## Crystals that contain antimony, calculated effective hole mass, volume per atom and minimum direct gap

Below are calculated values of the effective hole mass, volume per atom and minimum direct gap for 6 crystals that contain antimony. The method throughout was r2SCAN, run in the unnamed code. The mean atomic mass is not a calculated result. It follows directly from the formula.

| crystal | mean atomic mass (u) | hole mass (mₑ) | volume per atom (Å³) | minimum direct gap (eV) |
|---|---|---|---|---|
| AlGa2Sb2As (Imm2) | 80.8 | 0.1 | 26.80 | 1.0 |
| SbNO (I2_12_12_1) | 50.6 | 3.1 | 20.01 | 1.9 |
| Al4Sb3As (R3m) | 68.5 | 0.2 | 27.78 | 0.8 |
| K2LiSbI6 (Fm-3m) | 96.8 | 0.8 | 42.02 | 2.4 |
| Al2Ga3InSb6 (Cm) | 92.4 | 0.1 | 30.05 | 0.4 |
| ScPb2SbO6 (Fm-3m) | 67.7 | 0.6 | 13.32 | 3.3 |

Mean atomic mass and volume per atom broadly go together here: a higher mean atomic mass usually comes with a larger volume per atom. Compare AlGa2Sb2As and Al4Sb3As. Although AlGa2Sb2As has the higher mean atomic mass (80.8 u, with 68.5 u for Al4Sb3As), its volume per atom is smaller, at 26.80 Å³ against 27.78 Å³. Al4Sb3As and ScPb2SbO6 have almost the same mean atomic mass (68.5 u and 67.7 u), yet their values of volume per atom differ clearly: 27.78 Å³ against 13.32 Å³.